**Calculated longitudinal speed of sound and estimated Vickers hardness for crystals of two elements**

For 10 crystals of two elements, longitudinal speed of sound and estimated Vickers hardness were calculated with r2SCAN using VASP 6.6.1. The results are tabulated below.

\begin{tabular}{lrr}
\hline
crystal & longitudinal speed of sound (km/s) & estimated Vickers hardness (GPa) \\
\hline
GeSn (Pmma) & 4.231 & 5 \\
InN (zinc blende) & 5.561 & 8 \\
InN (wurtzite) & 5.604 & 9 \\
SiGe (Cm) & 6.605 & 10 \\
Si3Ge (Fmm2) & 7.102 & 8 \\
Si7Sn (Pm) & 7.433 & 9 \\
Si3Ge (C2/m) & 7.576 & 10 \\
Si7Ge (Amm2) & 8.221 & 10 \\
AlN (R3m) & 10.938 & 20 \\
SiC (I2\_12\_12\_1) & 11.124 & 21 \\
\hline
\end{tabular}

The highest longitudinal speed of sound is found for SiC and the lowest longitudinal speed of sound for GeSn, at 11.124 km/s and 4.231 km/s. The estimated Vickers hardness and the longitudinal speed of sound largely follow each other: a higher estimated Vickers hardness usually comes with a higher longitudinal speed of sound. InN (wurtzite) departs from this. Its estimated Vickers hardness is higher than that of Si3Ge (Fmm2) (9 GPa against 8 GPa), yet its longitudinal speed of sound is lower (5.604 km/s against 7.102 km/s). A further deviation concerns SiGe and Si7Sn. Although SiGe has the higher estimated Vickers hardness (10 GPa, compared with 9 GPa for Si7Sn), its longitudinal speed of sound is lower, at 6.605 km/s compared with 7.433 km/s for Si7Sn.